Substitution energy and distance to the site's neighbours for a set of zinc-doped crystals

In the unnamed code, we ran PBE calculations on 8 zinc-doped crystals. The table holds the resulting substitution energy and distance to the site's neighbours.

| crystal | crystal structure | defect | substitution energy (eV) | mean distance to neighbours (Å) |
|---|---|---|---|---|
| BN | zinc blende | Zn-doped, cell of 54 atoms | 7.206 | 1.822 |
| Sr3LiSbO6 | R-3c | Zn-doped, cell of 44 atoms | 3.446 | 2.284 |
| Li2MnCoP2 | P-4m2 | Zn-doped, cell of 48 atoms | 1.324 | 2.393 |
| TiTaAlC | P-3m1 | Zn-doped, cell of 32 atoms | 0.662 | 2.980 |
| Ga3InSe4 | – | Zn-doped, sheet, cell of 32 atoms | 0.614 | 2.472 |
| CaSiGe | R3m | Zn-doped, cell of 36 atoms | 0.529 | 2.517 |
| AlIn5As6 | Cm | Zn-doped, cell of 24 atoms | 0.490 | 2.494 |
| BaSrPd4As4 | C2/m | Zn-doped, cell of 30 atoms | 0.452 | 2.657 |

On the whole, the distance to the site's neighbours falls as the substitution energy rises: where the substitution energy is higher, the distance to the site's neighbours is mostly smaller. Zn-doped TiTaAlC and Zn-doped AlIn5As6 go against this tendency. The substitution energy is 0.662 eV for Zn-doped TiTaAlC and 0.490 eV for Zn-doped AlIn5As6, so it is higher for Zn-doped TiTaAlC, but the distance to the site's neighbours of Zn-doped TiTaAlC is larger: 2.980 Å compared with 2.494 Å.